For 6 sheets that contain chlorine the table gives ionisation energy, electron affinity and energy above the bulk. The numbers were calculated with r2SCAN+D3(BJ), run in the unnamed code.

| crystal | form | ionisation energy (eV) | electron affinity (eV) | energy above the bulk (J/m²) |
|---|---|---|---|---|
| CaCl2O4 | 2 layers | 4.9 | 1.82 | 0.33 |
| Zr2TiSnN4Cl4 | 2 layers | 6.8 | 5.08 | 0.25 |
| GaTeCl | single layer | 6.8 | 4.11 | 0.24 |
| NaNbCl6 | 2 layers | 8.0 | 5.37 | 0.23 |
| CuCl2 | 4 layers | 7.1 | 6.37 | 0.23 |
| AlCl3 | 4 layers | 8.1 | 2.20 | 0.20 |

Energy above the bulk and ionisation energy roughly move against each other: where the energy above the bulk is higher, the ionisation energy is mostly lower. The ionisation energy spans from CaCl2O4, at 4.9 eV, to AlCl3, at 8.1 eV.